## Crystals that contain gallium and their densities of states near the Fermi level

The table below lists the densities of states near the Fermi level of 7 crystals that contain gallium, calculated with PBEsol in Quantum ESPRESSO. Before these calculations, the structures had been relaxed with a different method, PBE. The mean atomic mass column needs no calculation of the crystal. The formula fixes it.

```
crystal           mean atomic mass (u)  DOS within 0.2 eV of the Fermi level (states/eV per atom)
GaIn2As2N (P3m1)                  77.2                                                       0.18
GaSb2P3 (P-6m2)                   67.7                                                       0.37
GaHg3 (P6_3/mmc)                 167.9                                                       0.34
Ga2SbAsP2 (Imm2)                  66.3                                                       0.17
La3GaBr3 (Pm-3m)                 103.7                                                       0.31
ZnGaAgAs2 (P2/m)                  78.6                                                       0.34
V2GaN (P6_3/mmc)                  46.4                                                       0.78
```

The density of states near the Fermi level ranges from 0.17 states/eV per atom for Ga2SbAsP2 up to 0.78 states/eV per atom for V2GaN. In this table, mean atomic mass and density of states near the Fermi level show no clear relation. Whether all of these crystals can be made is beyond what such calculations show, and some are only known on paper.